For 15 crystals that contain sulfur, the volume per atom, density and band gap have been calculated with r2SCAN, using VASP 6.6.1. The results are collected in the table below. It should be stated that the mean atomic mass follows from the formula alone and is not a calculated quantity.

```
crystal	volume per atom (Å³)	density (g/cm³)	mean atomic mass (u)	band gap (eV)
WCS (C2/m)	11.88	10.6	76.0	0.000
Mn2SeSO8 (Amm2)	12.56	3.8	29.1	1.765
CuBS2 (I-42d)	14.05	4.1	34.6	1.964
Cu2S (antifluorite)	14.09	6.3	53.1	0.000
AlMo4S8 (F-43m)	17.98	4.7	51.3	0.000
NaAlAgBS4 (I-4)	19.20	3.2	37.1	2.750
Ge2SeS (R-3m)	20.86	5.1	64.1	0.000
AgSbS2 (I4_1/amd)	21.14	5.8	73.4	0.000
Al3Te2S (P-3m1)	22.20	4.6	61.4	0.000
SiS2 (I-42d)	22.28	2.3	30.7	3.547
K2P4S7 (C2/c)	25.64	2.1	32.8	1.742
SrMoS4 (I4_1/a)	26.29	3.3	52.0	1.028
SnPb4Se2S3 (I4mm)	27.52	7.2	120.2	0.208
Sn2Pb2Se3S (I4/mmm)	27.75	6.9	115.1	0.000
Ca3GeS (Imma)	28.56	2.6	45.0	0.908
```

The values of volume per atom are bounded by those of Ca3GeS and WCS, at 28.56 Å³ and 11.88 Å³ respectively. Within this set of crystals, the density gives no reliable indication of the volume per atom. The density is obtained as the mean atomic mass divided by the volume per atom. With the mass in u and the volume in Å³, the quotient is multiplied by 1.6605 to give g/cm³.